Density and lattice parameter a for a set of crystals of space group P3m1 that contain sulfur

This table gives the density and lattice parameter a for 9 crystals of space group P3m1 that contain sulfur. The values come from calculations with SevenNet-0+D3(BJ), done in SevenNet. The mean atomic mass depends only on the formula, not on the calculations.

| crystal | density (g/cm³) | a (Å) | mean atomic mass (u) |
|---|---|---|---|
| TiSnS4 | 4.0 | 3.537 | 49.1 |
| CdZnS2 | 4.5 | 3.953 | 60.5 |
| Ga4TeSeS2 | 4.7 | 3.750 | 68.7 |
| HfSn3SeS7 | 5.2 | 3.672 | 69.8 |
| Sn2Se3S | 5.8 | 3.804 | 84.4 |
| Hf5Se4S6 | 7.0 | 3.641 | 93.4 |
| Cd2HgSeS2 | 5.9 | 4.224 | 94.8 |
| WMoTe2S2 | 8.2 | 3.302 | 99.9 |
| In4Te2SeS | 5.4 | 4.133 | 103.2 |

At the top of the range in density stands WMoTe2S2, with 8.2 g/cm³. At the bottom stands TiSnS4, with 4.0 g/cm³. The table shows a link between the two properties. A higher mean atomic mass mostly comes with a higher density. The tendency fails for In4Te2SeS and Hf5Se4S6. Of the two, In4Te2SeS has the higher mean atomic mass, with 103.2 u against 93.4 u. But the density of In4Te2SeS is lower: 5.4 g/cm³ against 7.0 g/cm³. The atoms of In4Te2SeS occupy more space than those of Hf5Se4S6, at 31.6 Å³ against 22.3 Å³ per atom. This outweighs their greater mass. So In4Te2SeS is the less dense crystal.